Calculations with WC in Quantum ESPRESSO gave the density of states near the Fermi level and Fermi velocity of 19 crystals of space group P4/mmm, which the table reports. Structural relaxation was done in advance, with PBEsol. The calculations do not determine the mean atomic mass, which the formula gives.

\begin{tabular}{lrrr}
\hline
crystal & DOS within 0.2 eV of the Fermi level (states/eV per atom) & mean Fermi velocity (×10⁵ m/s) & mean atomic mass (u) \\
\hline
Al3Co & 0.4 & 4.93 & 34.97 \\
TiNiSi2 & 0.5 & 4.25 & 40.68 \\
ZrTiN2 & 0.4 & 7.49 & 41.78 \\
TiNbN2 & 0.4 & 8.05 & 42.20 \\
Sc2ZnSi & 0.7 & 2.94 & 45.84 \\
NaInO & 0.2 & 5.51 & 51.27 \\
Al2NiRh & 0.4 & 4.67 & 53.89 \\
CoRuSi2 & 0.5 & 3.94 & 54.04 \\
Ti2CoCu & 1.2 & 2.38 & 54.55 \\
CoNi3 & 1.5 & 1.90 & 58.75 \\
LiInSe & 0.3 & 7.16 & 66.91 \\
NbGaNi2 & 0.7 & 4.51 & 70.00 \\
Al2CoIr & 0.3 & 3.82 & 76.28 \\
FePd & 0.6 & 4.92 & 81.13 \\
NbInNi2 & 0.7 & 3.07 & 81.28 \\
TaCo2Cu & 0.2 & 4.21 & 90.59 \\
Co2NiIr & 1.4 & 2.69 & 92.19 \\
NiAg2Rh & 1.3 & 2.79 & 94.34 \\
FePt & 0.6 & 5.28 & 125.46 \\
\hline
\end{tabular}

The density of states near the Fermi level and the Fermi velocity tend to move in opposite directions: where the density of states near the Fermi level is higher, the Fermi velocity is mostly lower. Compared with Al2CoIr, FePt has a higher density of states near the Fermi level (0.6 states/eV per atom against 0.3 states/eV per atom) but a Fermi velocity that is higher (5.28 ×10⁵ m/s against 3.82 ×10⁵ m/s). This pair runs against the tendency. A further exception concerns Al3Co and TaCo2Cu: Al3Co has the higher density of states near the Fermi level (0.4 states/eV per atom against 0.2 states/eV per atom), yet its Fermi velocity is higher (4.93 ×10⁵ m/s against 4.21 ×10⁵ m/s). The 7 crystals that contain cobalt have a mean Fermi velocity of 3.41 ×10⁵ m/s, the others a mean of 5.05 ×10⁵ m/s.